Table of minimum direct gap, ionisation energy and electron affinity: films with (110) faces

We calculated minimum direct gap, ionisation energy and electron affinity for 7 films with (110) faces with rev-vdW-DF2, running VASP. The values follow. Before these calculations, all structures had been relaxed with PBE.

| crystal | crystal structure | film | minimum direct gap (eV) | ionisation energy (eV) | electron affinity (eV) |
|---|---|---|---|---|---|
| ScAlN2(110) | P4/mmm | 6.5 Å | 1.154 | 3.9 | 2.7 |
| LuN(110) | rock salt | 10.1 Å | 0.589 | 3.4 | 2.8 |
| Sc2AlN3(110) | I4/mmm | 6.6 Å | 0.856 | 3.9 | 3.0 |
| YPbPS(110) | P4/mmm | 5.8 Å | 0.555 | 3.4 | 3.1 |
| LiInTe2(110) | I-42d | 6.9 Å | 1.563 | 5.6 | 4.1 |
| GeSn(110) | zinc blende | 8.8 Å, H-capped | 0.487 | 4.7 | 4.2 |
| SnS(110) | Pnma | 3.8 Å | 1.120 | 5.4 | 4.4 |

- Where the electron affinity is larger, the ionisation energy is mostly higher too.
- An exception is YPbPS(110). Its electron affinity, 3.1 eV, is larger than that of ScAlN2(110), 2.7 eV, but its ionisation energy, 3.4 eV, is lower than the 3.9 eV of ScAlN2(110).
- The ionisation energy averages 3.7 eV among the 3 crystals that contain nitrogen and 4.8 eV among the rest.